## Volume per atom and density calculated for crystals of three elements

Listed here are 11 crystals of three elements together with their volume per atom and density, which were obtained from PBE calculations in VASP. The column of mean atomic masses is derived from the formulas rather than computed.

| crystal | mean atomic mass (u) | volume per atom (Å³) | density (g/cm³) |
|---|---|---|---|
| In2Te2O (Imm2) | 100.2 | 33.2 | 5.0 |
| PdRu5Si (F-43m) | 91.4 | 22.8 | 6.7 |
| KMoC (P4/nmm) | 49.0 | 29.2 | 2.8 |
| NdRh3B (Pm-3m) | 92.8 | 15.4 | 10.0 |
| KHoC (P6/mmm) | 72.0 | 25.8 | 4.6 |
| Zr2TaGe2 (P6/mmm) | 101.7 | 21.5 | 7.9 |
| Sn3PbS4 (Cm) | 86.4 | 26.1 | 5.5 |
| BaMoC2 (P4/mmm) | 64.3 | 24.3 | 4.4 |
| Zn3CuS4 (F-43m) | 48.5 | 32.8 | 2.5 |
| NaScTe2 (P4/mmm) | 80.8 | 27.7 | 4.8 |
| GaB3Sb4 (I-42m) | 73.6 | 20.9 | 5.9 |

At the upper end of the range of density lies NdRh3B with 10.0 g/cm³, and at the lower end Zn3CuS4 with 2.5 g/cm³. Moving to entries with a higher density, one usually finds that the mean atomic mass is higher as well. Compared with In2Te2O, PdRu5Si has a higher density (6.7 g/cm³ vs. 5.0 g/cm³) and still a lower mean atomic mass (91.4 u vs. 100.2 u), contrary to the trend. The volume per atom explains why In2Te2O is less dense than PdRu5Si even though its atoms are heavier. At 33.2 Å³ against 22.8 Å³, the larger room per atom in In2Te2O lowers its density below that of PdRu5Si. On average, crystals that contain carbon (3 of them) show a density of 3.9 g/cm³, and the others one of 6.0 g/cm³.